Crystals of three elements: band gap on the k-point mesh and net spin moment per atom

The table lists the band gap on the k-point mesh and net spin moment per atom of 16 crystals of three elements, calculated with PBE+U in VASP 6.6.1. Zero stands for any gap under 0.1 eV. The mean atomic mass follows from the formula alone and does not come from the calculations.

<table>
<tr><th>crystal</th><th>mean atomic mass (u)</th><th>gap on the k-point mesh (eV)</th><th>net moment per atom (μB)</th></tr>
<tr><td>FeI2O6 (P2_1)</td><td>45</td><td>2.38</td><td>0.00</td></tr>
<tr><td>MgCo2O4 (spinel)</td><td>29</td><td>2.30</td><td>0.00</td></tr>
<tr><td>Li8CrO6 (P6_3cm)</td><td>14</td><td>2.29</td><td>0.13</td></tr>
<tr><td>CrPbO4 (P2_1/c)</td><td>54</td><td>2.11</td><td>0.00</td></tr>
<tr><td>K3VF7 (P4/mbm)</td><td>27</td><td>2.01</td><td>0.09</td></tr>
<tr><td>LiMnF5 (C2/c)</td><td>22</td><td>1.41</td><td>0.43</td></tr>
<tr><td>La2MnO4 (P4_2/ncm)</td><td>57</td><td>1.38</td><td>0.00</td></tr>
<tr><td>Rb4NiO3 (P-1)</td><td>56</td><td>1.37</td><td>0.25</td></tr>
<tr><td>Co3PO7 (R3m)</td><td>29</td><td>1.12</td><td>0.00</td></tr>
<tr><td>MnFe2O5 (Cmcm)</td><td>31</td><td>0.40</td><td>1.62</td></tr>
<tr><td>BaGd2B18 (P4/mmm)</td><td>31</td><td>0.00</td><td>0.00</td></tr>
<tr><td>GdNiPb (Pnma)</td><td>141</td><td>0.00</td><td>2.40</td></tr>
<tr><td>EuZn8Cd3 (I4_1/amd)</td><td>84</td><td>0.00</td><td>0.00</td></tr>
<tr><td>LaGd2Ni9 (R-3m)</td><td>82</td><td>0.00</td><td>1.11</td></tr>
<tr><td>Eu12Fe6Au (Im-3)</td><td>124</td><td>0.00</td><td>3.92</td></tr>
<tr><td>Gd2Rh5C4 (Fmmm)</td><td>80</td><td>0.00</td><td>1.37</td></tr>
</table>

Crystals with a higher mean atomic mass tend to have a smaller band gap on the k-point mesh. The tendency does not hold for FeI2O6 and LiMnF5. Although FeI2O6 has a higher mean atomic mass, 45 u compared with 22 u, its band gap on the k-point mesh of 2.38 eV is larger than the 1.41 eV of LiMnF5. The comparison of CrPbO4 with Co3PO7 also departs from the tendency. The mean atomic mass is 54 u for CrPbO4 and 29 u for Co3PO7, so it is higher for CrPbO4. The band gap on the k-point mesh of CrPbO4, 2.11 eV, is nonetheless larger than the 1.12 eV obtained for Co3PO7.